For 11 crystals of space group R-3m we compute the birefringence, static permittivity and maximum zone-centre phonon frequency without LO shift with r2SCAN, using the unnamed plane-wave code, and collect the results in the table below.

\begin{tabular}{lrrr}
\hline
crystal & birefringence, extraordinary less ordinary index & static relative permittivity & max. phonon at Γ, no LO shift (cm⁻¹) \\
\hline
GaCuO2 & -0.308 & 9.82 & 725.8 \\
KYS2 & -0.244 & 10.87 & 274.1 \\
LaCuO2 & -0.137 & 12.26 & 651.8 \\
NaAlO2 & -0.057 & 7.93 & 681.6 \\
LiAlO2 & -0.048 & 11.03 & 732.9 \\
Ca2AuBrO2 & -0.039 & 8.70 & 603.1 \\
Li5NCl2 & -0.021 & 9.75 & 667.1 \\
Ba3P2O8 & -0.006 & 13.69 & 1044.7 \\
Ba3As2O8 & 0.017 & 18.47 & 837.2 \\
Si5GeN8 & 0.022 & 12.73 & 954.9 \\
CdCN2 & 0.648 & 11.05 & 2041.8 \\
\hline
\end{tabular}

On the whole, the maximum zone-centre phonon frequency without LO shift grows with the birefringence, although the trend admits exceptions. Ca2AuBrO2 and GaCuO2 depart from the trend. With a birefringence of -0.039, Ca2AuBrO2 exceeds GaCuO2 (-0.308), yet the maximum zone-centre phonon frequency without LO shift of Ca2AuBrO2, 603.1 cm⁻¹, is lower than that of GaCuO2, 725.8 cm⁻¹. For the maximum zone-centre phonon frequency without LO shift, CdCN2 marks the upper end of the table at 2041.8 cm⁻¹, and KYS2 marks the lower end at 274.1 cm⁻¹.